### Computed density, mean nearest-neighbour distance and band gap for crystals of space group P-3m1

Below are RPBE+D3 values of density, mean nearest-neighbour distance and band gap for 6 crystals of space group P-3m1, all calculated with GPAW 26.7.0.

| crystal | density (g/cm³) | mean nearest-neighbour distance (Å) | band gap (eV) |
|---|---|---|---|
| GaIn2P3 | 5.5 | 2.6759 | 0.0 |
| GaIn2N3 | 8.0 | 2.2532 | 0.3 |
| CaZn2P2 | 4.0 | 2.5355 | 1.0 |
| Ga2SeS | 4.3 | 2.4322 | 1.1 |
| GaIn2As3 | 6.5 | 2.7839 | 0.0 |
| In2SeS | 4.9 | 2.6151 | 0.5 |

The density is usually lower where the band gap is larger. GaIn2N3 runs against this trend: its band gap is larger than that of GaIn2P3 (0.3 eV against 0.0 eV), yet its density is higher (8.0 g/cm³ against 5.5 g/cm³).